**Computed lattice parameter c and density of states near the Fermi level for crystals of space group P6/mmm**

For 6 crystals of space group P6/mmm, the lattice parameter c and density of states near the Fermi level were calculated with vdW-DF-C09 using SIESTA 5.4.2 and are given below. Only the chemical formula is needed for the mean atomic mass, so it is not a result of the calculations.

| crystal | c (Å) | mean atomic mass (u) | DOS within 0.2 eV of the Fermi level (states/eV per atom) |
|---|---|---|---|
| BaSi2 | 4.945 | 64 | 0.611 |
| LaPd5 | 4.416 | 112 | 0.809 |
| AlB2 | 3.283 | 16 | 0.124 |
| YGa2 | 4.015 | 76 | 0.438 |
| LaCu5 | 4.045 | 76 | 0.667 |
| LaIr5 | 4.288 | 183 | 1.294 |

Among these crystals, the density of states near the Fermi level is highest for LaIr5, at 1.294 states/eV per atom, and lowest for AlB2, at 0.124 states/eV per atom. Crystals with a higher density of states near the Fermi level mostly have a higher mean atomic mass as well. BaSi2 and YGa2 run against this tendency. The density of states near the Fermi level is 0.611 states/eV per atom for BaSi2 and 0.438 states/eV per atom for YGa2, but the mean atomic mass of BaSi2, 64 u, is lower than that of YGa2, 76 u. Crystals that contain lanthanum, 3 in this table, reach a mean density of states near the Fermi level of 0.923 states/eV per atom. The remaining crystals have a mean of 0.391 states/eV per atom.